The table lists Young's modulus, formation energy and elastic constant C44 for 12 crystals of three elements, calculated with PBEsol in GPAW 26.7.0.

```
crystal          structure  Young's modulus (GPa)  formation energy (eV/atom)  C44 (GPa)
B2SbAs                P3m1                 242.53                      0.2312      85.15
LiAg2Ge            Heusler                  74.44                     -0.1806      56.03
LiAlGe        half-Heusler                 119.35                     -0.2868      55.65
Al2PtW              P4/mmm                 224.96                     -0.4065     125.28
Al2CS                 P3m1                 147.31                     -0.4426      39.00
ZnSiN2                 R3m                 238.89                     -0.5763      77.06
LiInS2                P3m1                  37.74                     -0.8651      10.11
CaAl2S4             spinel                  42.23                     -1.3041      32.08
Li2CdCl4            spinel                  29.05                     -1.5458      17.66
SiPbO3    cubic perovskite                 325.52                     -1.8839     204.16
AlInO3                 R3c                 260.48                     -2.3107      95.24
AlPO4                  I-4                  46.66                     -2.6225      16.37
```

B2SbAs has the highest formation energy, at 0.2312 eV/atom. AlPO4 has the lowest, at -2.6225 eV/atom. Elastic constant C44 and formation energy show no consistent connection in these data. Averaged over the 3 entries that contain oxygen, the formation energy is -2.2724 eV/atom, compared with -0.5974 eV/atom for the rest.